Calculated density of states near the Fermi level and maximum atomic spin moment of 10 crystals of three elements (v2-sregTM, VASP 6.6.1). Before these calculations, each structure was relaxed with PBEsol.

| crystal | DOS within 0.2 eV of the Fermi level (states/eV per atom) | max. spin moment of an atom (μB) |
|---|---|---|
| Mn2SiGe (P2_1) | 0.487 | 1.1 |
| MnAlCo2 (Heusler) | 0.490 | 2.6 |
| SrNiO2 (P4/mmm) | 0.513 | 0.5 |
| MnPtGe (P6_3/mmc) | 0.526 | 3.5 |
| SrCrO2 (P4/mmm) | 0.637 | 2.7 |
| MnCoGe (P6_3/mmc) | 0.686 | 2.7 |
| Fe2SiGe (P2_1) | 0.723 | 1.1 |
| Al2Fe4Co (R-3m) | 0.727 | 2.2 |
| Fe6PtGe (P4/mmm) | 0.758 | 2.4 |
| AlFe2Sn (Heusler) | 0.998 | 0.0 |

Here the density of states near the Fermi level says little about the maximum atomic spin moment. With density of states near the Fermi level values of 0.487 states/eV per atom and 0.490 states/eV per atom, Mn2SiGe and MnAlCo2 are close, yet their maximum atomic spin moment differs clearly: 1.1 μB against 2.6 μB.